Computed bulk modulus, volume per atom and maximum zone-centre phonon frequency without LO shift for crystals that contain sulfur

The table holds 7 crystals that contain sulfur with their bulk modulus, volume per atom and maximum zone-centre phonon frequency without LO shift, all calculated with PET-OMat-S using UPET. I should keep in mind that some of these crystals are only hypothetical. The calculations say nothing about whether they can be made.

| crystal | bulk modulus (GPa) | volume per atom (Å³) | max. phonon at Γ, no LO shift (cm⁻¹) |
|---|---|---|---|
| Na8SeS3 (Pm-3m) | 22.52 | 24.4 | 228 |
| Pb7Te2S5 (C2/m) | 45.25 | 29.4 | 204 |
| MgCd2HgS4 (I-42m) | 52.73 | 25.5 | 328 |
| AlAgHg2S4 (I-42m) | 55.47 | 24.2 | 401 |
| MnZnCdS3 (Imm2) | 59.73 | 22.7 | 302 |
| ZrCu2PbS4 (Pm) | 59.89 | 20.3 | 332 |
| MgCu5S6 (Cm) | 75.25 | 18.5 | 349 |

Of all rows, MgCu5S6 shows the highest bulk modulus, at 75.25 GPa. The lowest bulk modulus belongs to Na8SeS3, at 22.52 GPa. Crystals with a larger volume per atom mostly have a lower bulk modulus, though not in every case.

One exception is Pb7Te2S5: its volume per atom is larger than that of Na8SeS3 (29.4 Å³ against 24.4 Å³), yet its bulk modulus is higher (45.25 GPa against 22.52 GPa). Similar volume per atom, different bulk modulus: Na8SeS3 has 24.4 Å³ and 22.52 GPa, AlAgHg2S4 has 24.2 Å³ and 55.47 GPa.